For 8 crystals that contain oxygen, the Debye temperature and longitudinal speed of sound given below were computed with MACE 0.3.16 at the MACE-MPA-0+D3(BJ) level. These results do not show that every crystal considered can be synthesised. Several of the structures are hypothetical.

```
crystal     structure  elastic Debye temperature (K)  longitudinal speed of sound (km/s)
AuSbO4           C2/c                          225.1                               3.134
MgZn2Sn3O6         Pm                          288.7                               4.278
Lu3GaO6            R3                          395.4                               5.263
YSbO4            P2/c                          479.2                               5.962
LuAlGa2O6          R3                          529.2                               6.505
Ca2ScNbO6        Pmm2                          493.1                               6.637
BaSrHfTiO6       Pmmm                          540.3                               6.733
ScAlO3            R32                          778.7                               9.201
```

In general, the longitudinal speed of sound is higher where the Debye temperature is higher, although the relation is not strict. A counterexample is given by LuAlGa2O6 and Ca2ScNbO6. With a Debye temperature of 529.2 K, LuAlGa2O6 exceeds Ca2ScNbO6 (493.1 K) in this respect, but its longitudinal speed of sound, 6.505 km/s, is lower than the 6.637 km/s found for Ca2ScNbO6. The Debye temperature ranges from 225.1 K for AuSbO4 to 778.7 K for ScAlO3.